### Table of calculated maximum atomic spin moment and maximum gap near the Fermi level: bismuth-doped crystals

The following table gives the maximum atomic spin moment and maximum gap near the Fermi level of 16 bismuth-doped crystals, as calculated in VASP with HSE06. All calculations used structures that had been relaxed beforehand with PBEsol.

<table>
<tr><th>crystal</th><th>crystal structure</th><th>defect</th><th>max. spin moment of an atom (μB)</th><th>max. gap near the Fermi level (eV)</th></tr>
<tr><td>MnGeO3</td><td>R-3</td><td>Bi-doped, cell of 40 atoms</td><td>4.54</td><td>2.3</td></tr>
<tr><td>MnO</td><td>R-3m</td><td>Bi-doped, −3.6% biaxial strain in the (0001) plane, cell of 28 atoms</td><td>4.52</td><td>2.5</td></tr>
<tr><td>MnCr2O4</td><td>spinel</td><td>Bi-doped, cell of 28 atoms</td><td>4.45</td><td>2.5</td></tr>
<tr><td>MgZnCd2Se4</td><td>Cm</td><td>Bi-doped, cell of 32 atoms</td><td>0.45</td><td>1.6</td></tr>
<tr><td>Cd2SeS</td><td>P3m1</td><td>Bi-doped, cell of 36 atoms</td><td>0.42</td><td>0.4</td></tr>
<tr><td>MgZn2CdS4</td><td>Amm2</td><td>Bi-doped, cell of 32 atoms</td><td>0.33</td><td>1.4</td></tr>
<tr><td>MgTe</td><td>Imm2</td><td>Bi-doped, +0.5% biaxial strain in the (110) plane, cell of 32 atoms</td><td>0.32</td><td>1.9</td></tr>
<tr><td>ZnTe</td><td>wurtzite</td><td>Bi-doped, cell of 36 atoms</td><td>0.28</td><td>1.6</td></tr>
<tr><td>Zn3Cd2Te2Se3</td><td>R3m</td><td>Bi-doped, cell of 30 atoms</td><td>0.24</td><td>0.8</td></tr>
<tr><td>CdTe</td><td>wurtzite</td><td>Bi-doped, cell of 36 atoms</td><td>0.23</td><td>0.9</td></tr>
<tr><td>Sc2Ge2O7</td><td>C2/m</td><td>Bi-doped, cell of 33 atoms</td><td>0.23</td><td>2.6</td></tr>
<tr><td>ZrO2</td><td>Ccce</td><td>Bi-doped, +2% biaxial strain in the (110) plane, cell of 24 atoms</td><td>0.20</td><td>3.5</td></tr>
<tr><td>GaTe</td><td>–</td><td>Bi-doped, sheet, cell of 36 atoms</td><td>0.18</td><td>1.6</td></tr>
<tr><td>ZrHfGe2O8</td><td>I-4</td><td>Bi-doped, cell of 24 atoms</td><td>0.16</td><td>2.6</td></tr>
<tr><td>Si5GeN8</td><td>I-4</td><td>Bi-doped, cell of 28 atoms</td><td>0.16</td><td>1.6</td></tr>
<tr><td>MoTeS</td><td>–</td><td>Bi-doped, sheet, cell of 36 atoms</td><td>0.08</td><td>1.1</td></tr>
</table>

In this table, the maximum gap near the Fermi level and the maximum atomic spin moment show no clear relation to each other. Of the crystals in the table, Bi-doped ZrO2 has the largest maximum gap near the Fermi level, at 3.5 eV, and Bi-doped Cd2SeS has the smallest, at 0.4 eV.